For 10 point defects in crystals that contain lanthanum, the outward shift of the neighbours and maximum shift of a host atom were calculated with PBEsol, using VASP. The results are collected in the table that follows.

```
crystal     crystal structure                                     defect  mean outward shift of neighbours (Å)  max. shift of a host atom (Å)
LaSbTe                 P4/nmm        Sb-on-Te antisite, cell of 24 atoms                                  0.01                          0.032
LaOs4As12                Im-3               Os vacancy, cell of 33 atoms                                 -0.05                          0.052
LaCeSb2Te2               P4mm        La-on-Ce antisite, cell of 24 atoms                                  0.04                          0.054
La2I3Br3                  P-6         Br-on-I antisite, cell of 24 atoms                                 -0.02                          0.060
LaIO                   P4/nmm                O vacancy, cell of 23 atoms                                  0.07                          0.070
LaSn3              Cu3Au type               La vacancy, cell of 31 atoms                                 -0.14                          0.144
LaRhSi3                  I4mm               Rh vacancy, cell of 24 atoms                                 -0.09                          0.177
LaNi2B2C               I4/mmm                C vacancy, cell of 29 atoms                                  0.26                          0.263
LaMgNi4                 F-43m               Mg vacancy, cell of 23 atoms                                  0.01                          0.340
LaP5                   P2_1/m  P vacancy (5-fold site), cell of 35 atoms                                 -0.30                          0.598
```

Among these crystals, the C vacancy in LaNi2B2C has the largest outward shift of the neighbours, at 0.26 Å, and the P vacancy in LaP5 the smallest, at -0.30 Å. Knowing the outward shift of the neighbours of one of these crystals says little about its maximum shift of a host atom.